This entry records the minimum direct gap, density, mean nearest-neighbour distance and formation energy of 10 crystals of space group Imm2. The values came from LDA calculations run in CP2K 2026.2.

| crystal | minimum direct gap (eV) | density (g/cm³) | mean nearest-neighbour distance (Å) | formation energy (eV/atom) |
|---|---|---|---|---|
| B5SbAs2P2 | 0.470 | 4.870 | 2.0257 | -0.059 |
| Ga5SbAs2P2 | 0.449 | 5.102 | 2.4173 | -0.296 |
| Si3Ge5Sn2 | 0.377 | 4.952 | 2.4163 | 0.055 |
| Sc3AlN4 | 1.718 | 3.751 | 2.0276 | -2.036 |
| AlIn2AsP2 | 0.980 | 4.550 | 2.4222 | -0.337 |
| Al3BiAsP | 0.805 | 4.567 | 2.4628 | -0.307 |
| SiGe5 | 0.848 | 5.058 | 2.3887 | 0.008 |
| Al2GaIn2Sb5 | 0.430 | 5.280 | 2.6645 | -0.147 |
| Mg5Te2Se2S | 1.859 | 3.386 | 2.5864 | -1.055 |
| Al5SbAs2P2 | 1.038 | 3.465 | 2.4257 | -0.459 |

The minimum direct gap ranged from 0.377 eV for Si3Ge5Sn2 up to 1.859 eV for Mg5Te2Se2S. In most cases, a crystal with a larger minimum direct gap showed a lower density. One case ran the other way: Ga5SbAs2P2, with the larger minimum direct gap (0.449 eV against 0.377 eV for Si3Ge5Sn2), had a density of 5.102 g/cm³, higher than the 4.952 g/cm³ of Si3Ge5Sn2. The mean minimum direct gap was 0.597 eV among the 4 crystals that contain antimony and 1.098 eV among the rest. Series: B5SbAs2P2 0.470 eV, Al5SbAs2P2 1.038 eV, Ga5SbAs2P2 0.449 eV. Down the group, the minimum direct gap neither rose nor fell all the way.

LDA was expected to underestimate volumes slightly, which raises the densities slightly. These calculations did not show whether all of these crystals can be made. Some of them exist only on paper.